## Computed Poisson's ratio and effective electron mass across crystals that contain oxygen

Calculated with r2SCAN in the unnamed code, the Poisson's ratio and effective electron mass of 7 crystals that contain oxygen are collected in the table below.

<table>
<tr><th>crystal</th><th>structure</th><th>Poisson's ratio</th><th>electron mass (mₑ)</th></tr>
<tr><td>CdSbO3</td><td>R3</td><td>0.4449</td><td>1.045</td></tr>
<tr><td>Cd2BiSbO6</td><td>R3</td><td>0.3457</td><td>0.741</td></tr>
<tr><td>TaAgO3</td><td>cubic perovskite</td><td>0.3043</td><td>0.360</td></tr>
<tr><td>SrTiO3</td><td>R3m</td><td>0.2890</td><td>0.706</td></tr>
<tr><td>KTaO3</td><td>cubic perovskite</td><td>0.2340</td><td>0.419</td></tr>
<tr><td>BaSnO3</td><td>cubic perovskite</td><td>0.2336</td><td>0.193</td></tr>
<tr><td>BaSiO3</td><td>cubic perovskite</td><td>0.2256</td><td>0.254</td></tr>
</table>

- The highest Poisson's ratio in the table belongs to CdSbO3 (0.4449), the lowest to BaSiO3 (0.2256).
- As a general tendency, a larger effective electron mass goes with a higher Poisson's ratio in this table.
- One exception: SrTiO3 has the larger effective electron mass (0.706 mₑ against 0.360 mₑ for TaAgO3), yet its Poisson's ratio (0.2890) is lower than that of TaAgO3 (0.3043).